We report here the volume per atom, formation energy, density of states near the Fermi level and Fermi velocity of 9 crystals that contain yttrium, as calculated at the LDA level in CP2K.

| crystal | structure | volume per atom (Å³) | formation energy (eV/atom) | DOS within 0.2 eV of the Fermi level (states/eV per atom) | mean Fermi velocity (×10⁵ m/s) |
|---|---|---|---|---|---|
| YCu2Pb | Heusler | 17.66 | -0.2763 | 0.31 | 9.0 |
| YAl | CsCl type | 21.94 | -0.4727 | 0.34 | 5.5 |
| YInP2 | P4/mmm | 21.17 | -0.7867 | 0.36 | 5.7 |
| YAsTeSe | R3m | 25.84 | -0.6683 | 0.37 | 4.1 |
| YP2 | P6/mmm | 17.66 | -0.8495 | 0.38 | 9.5 |
| YSe | rock salt | 22.35 | -1.9406 | 0.46 | 9.1 |
| YSbTeSe | R3m | 28.02 | -0.6796 | 0.48 | 4.6 |
| YBiTeSe | R3m | 28.82 | -0.7091 | 0.52 | 4.7 |
| YMg | CsCl type | 25.94 | -0.1026 | 1.24 | 3.1 |

A larger volume per atom is, on the whole, accompanied by a lower Fermi velocity. The comparison of YSe with YInP2 runs counter to this trend. Although YSe has the larger volume per atom of the two (22.35 Å³ against 21.17 Å³), its Fermi velocity is higher (9.1 ×10⁵ m/s against 5.7 ×10⁵ m/s).

Separating the table into the 3 crystals that contain tellurium and the others gives mean Fermi velocities of 4.5 ×10⁵ m/s and 7.0 ×10⁵ m/s respectively. Values of the Fermi velocity range from 3.1 ×10⁵ m/s for YMg to 9.5 ×10⁵ m/s for YP2. With LDA, calculated volumes are generally a little too small, which makes the densities slightly too high.